### Computed change in volume per atom and distance to the site's neighbours of point defects in crystals that contain arsenic

This entry records change in volume per atom and distance to the site's neighbours of 9 point defects in crystals that contain arsenic. The values were calculated with PBEsol, using CP2K 2026.2.

```
crystal      crystal structure                      defect  change in volume (%)  mean distance to neighbours (Å)
In4SbAs2N                 Pmm2                     12.5% C                −3.708                             2.20
Y4As3F3                   P2/m                     16.7% O                −0.888                             1.99
In3SbAsP                    Pm                    16.7% Cd                −0.880                             2.63
Al2Ga2BiAs3                 Pm   P-doped, cell of 32 atoms                −0.824                             2.43
Nb2AsC                P6_3/mmc                       25% N                −0.359                             2.19
AlInAsP                   Pmm2  Ga-doped, cell of 24 atoms                −0.086                             2.42
BaRh2As2                I4/mmm                      25% Pt                 0.792                             2.52
KSnAs                   P6_3mc  Bi-doped, cell of 24 atoms                 1.589                             2.83
As3P                      R-3m  Bi-doped, cell of 32 atoms                 2.936                             2.78
```

The change in volume per atom ranged from −3.708 % for In4SbAs2N with 12.5% C to 2.936 % for Bi-doped As3P. Where the change in volume per atom was larger, the distance to the site's neighbours was mostly larger too.

The comparison of Ga-doped AlInAsP with In3SbAsP with 16.7% Cd ran the other way. With −0.086 % against −0.880 %, Ga-doped AlInAsP had the larger change in volume per atom, yet its distance to the site's neighbours of 2.42 Å was smaller than the 2.63 Å of In3SbAsP with 16.7% Cd. With a change in volume per atom of −0.888 %, Y4As3F3 with 16.7% O was close to In3SbAsP with 16.7% Cd at −0.880 %. In distance to the site's neighbours, however, the two stood apart, at 1.99 Å and 2.63 Å.